**Crystals of space group P3m1: minimum direct gaps**

Below are the minimum direct gaps of 8 crystals of space group P3m1. They were calculated with G0W0@PBE. The program was VASP. Before these calculations, the structures were relaxed with another method. That method was PBE+D3(BJ). The mean atomic mass is fixed by the composition. It was not calculated.

```
crystal,mean atomic mass (u),minimum direct gap (eV)
AlGaSeS,52,2.770
SiGeN2,32,2.377
Zn2PI,72,1.690
Mo2TeSe3,93,1.447
Mo2TeSe2S,85,1.169
LaAlTe3,110,1.026
LaInTe3,127,0.996
LaGaTe3,118,0.576
```

AlGaSeS has the largest minimum direct gap in the table, at 2.770 eV. LaGaTe3 has the smallest, at 0.576 eV. Where the minimum direct gap is larger, the mean atomic mass is usually lower.

Compare AlGaSeS with SiGeN2. The minimum direct gap is larger for AlGaSeS (2.770 eV against 2.377 eV). The mean atomic mass is higher for AlGaSeS (52 u against 32 u). This runs against the tendency. Take LaAlTe3 1.026 eV, LaGaTe3 0.576 eV, LaInTe3 0.996 eV. These crystals differ in one element only, which moves down its group. The minimum direct gap does not change in one direction throughout.